**Table of volume per atom, band gap and effective electron mass for crystals that contain fluorine**

This entry gives volume per atom, band gap and effective electron mass for 11 crystals that contain fluorine. The values come from r2SCAN calculations in VASP. Mean atomic mass does not depend on the calculations. The formula fixes it.

```
crystal	structure	mean atomic mass (u)	volume per atom (Å³)	band gap (eV)	electron mass (mₑ)
NaAsNF	R3m	33	12.891	1.7	0.585
ZnCd2Br4F2	P4/mmm	72	27.618	2.0	0.288
Rb2InAgF6	Fm-3m	51	17.737	2.2	0.463
SnPb3F12	P4/mmm	61	22.191	2.3	0.457
Rb2NaRhF6	Fm-3m	41	15.136	2.6	2.064
K2NaRhF6	Fm-3m	32	14.413	2.6	2.027
KInAg2F6	Fm-3m	48	17.580	2.8	0.552
KMnCO3F	P-6m2	25	13.020	2.9	0.502
Rb2KAsCl5F	I4mm	48	29.349	3.8	0.989
Sr4H3F5	P-43m	37	16.350	5.1	2.342
KNa2InF6	Fm-3m	31	18.223	5.3	0.606
```

- There is a tendency here. Crystals with a higher mean atomic mass usually have a larger volume per atom.
- Rb2NaRhF6 goes against this: its mean atomic mass is higher than that of KNa2InF6 (41 u against 31 u), yet its volume per atom is smaller (15.136 Å³ against 18.223 Å³).
- SnPb3F12 against Rb2KAsCl5F is likewise an exception. Mean atomic mass: 61 u for SnPb3F12, 48 u for Rb2KAsCl5F. Volume per atom: 22.191 Å³ for SnPb3F12, 29.349 Å³ for Rb2KAsCl5F. So SnPb3F12 has the higher mean atomic mass but the smaller volume per atom.
- The 4 crystals that contain sodium have a mean volume per atom of 15.166 Å³. The others have a mean volume per atom of 20.549 Å³.
- Volume per atom ranges from 12.891 Å³ for NaAsNF to 29.349 Å³ for Rb2KAsCl5F.